Computed density, lattice parameter a and minimum direct gap for crystals of space group P-6m2 that contain nitrogen

The following table gives the density, lattice parameter a and minimum direct gap of 7 crystals of space group P-6m2 that contain nitrogen, as calculated with PBEsol in VASP.

| crystal | density (g/cm³) | a (Å) | minimum direct gap (eV) |
|---|---|---|---|
| Sc7GaN8 | 4.0 | 3.668 | 1.40 |
| Al5GaN6 | 4.0 | 3.302 | 2.61 |
| Sc2GaN3 | 4.5 | 3.604 | 0.80 |
| ScGaN2 | 4.9 | 3.538 | 0.40 |
| ScInN2 | 5.6 | 3.723 | 0.60 |
| MgTiIn2N4 | 5.6 | 3.520 | 0.50 |
| TiZnIn2N4 | 6.3 | 3.466 | 0.48 |

Among these crystals, ScGaN2 had the smallest minimum direct gap (0.40 eV) and Al5GaN6 the largest (2.61 eV). A tendency was apparent for the density to be lower in crystals whose minimum direct gap was larger.

This did not hold for ScInN2 and ScGaN2. The minimum direct gap of ScInN2, 0.60 eV, exceeded that of ScGaN2, 0.40 eV, but the density of ScInN2 was higher, at 5.6 g/cm³ against 4.9 g/cm³. The 3 crystals that contain indium had a mean minimum direct gap of 0.53 eV, against 1.30 eV for the others.